# Calculated maximum atomic spin moment and maximum gap near the Fermi level of point defects in crystals that contain titanium

For 19 point defects in crystals that contain titanium, the maximum atomic spin moment and maximum gap near the Fermi level were calculated with PBE using GPAW. The results are given in the table below. Structural relaxation had been carried out beforehand with PBEsol, and those structures were used without change.

| crystal | crystal structure | defect | max. spin moment of an atom (μB) | max. gap near the Fermi level (eV) |
|---|---|---|---|---|
| Hf2TiVO8 | Cm | 12.5% N | 0.000 | 1.715 |
| Ba2HfTiO6 | Fm-3m | Ba vacancy, cell of 39 atoms | 0.001 | 2.664 |
| TiSiO4 | P2 | Ga-doped, cell of 36 atoms | 0.099 | 3.739 |
| TiRuTe | half-Heusler | Ti vacancy, cell of 23 atoms | 0.261 | 0.227 |
| BaSrTi2O6 | R3m | 16.7% N | 0.269 | 0.610 |
| BaTi2PbO6 | Pmm2 | 16.7% N | 0.278 | 0.857 |
| BaTiO3 | R3m | 16.7% N | 0.282 | 0.801 |
| Li2TiO3 | Immm | Ti vacancy, cell of 29 atoms | 0.309 | 2.894 |
| Li8TiO6 | P6_3cm | F interstitial, cell of 31 atoms | 0.315 | 2.690 |
| HfTiPb2O6 | R3m | 25% Ag | 0.333 | 2.041 |
| Ti3PbO8 | Cmmm | Ti vacancy (site 1 of 2), cell of 23 atoms | 0.370 | 1.225 |
| SrTiO3 | I4/mcm | 16.7% Br | 0.379 | 3.189 |
| ZrHf2TiO8 | P-42m | Li interstitial, cell of 25 atoms | 0.391 | 3.254 |
| TiSiN2O | Cc | 25% Cl | 0.402 | 2.208 |
| HfTi3O8 | P2 | Ti vacancy (site 1 of 3), cell of 23 atoms | 0.420 | 2.159 |
| SrLiTiH6 | F-43m | Pt-doped, cell of 36 atoms | 0.838 | 1.717 |
| TiP2S6 | Fdd2 | Ti interstitial, cell of 37 atoms | 1.012 | 0.841 |
| TiPtSn | half-Heusler | V-doped, cell of 24 atoms | 1.287 | 0.404 |
| CaTi4P6O24 | R-3 | Ti interstitial, cell of 36 atoms | 1.318 | 2.779 |

The maximum gap near the Fermi level and the maximum atomic spin moment did not show any consistent trend with respect to each other in this set. The maximum atomic spin moment was largest for the Ti interstitial in CaTi4P6O24 (1.318 μB) and smallest for Hf2TiVO8 with 12.5% N (0.000 μB).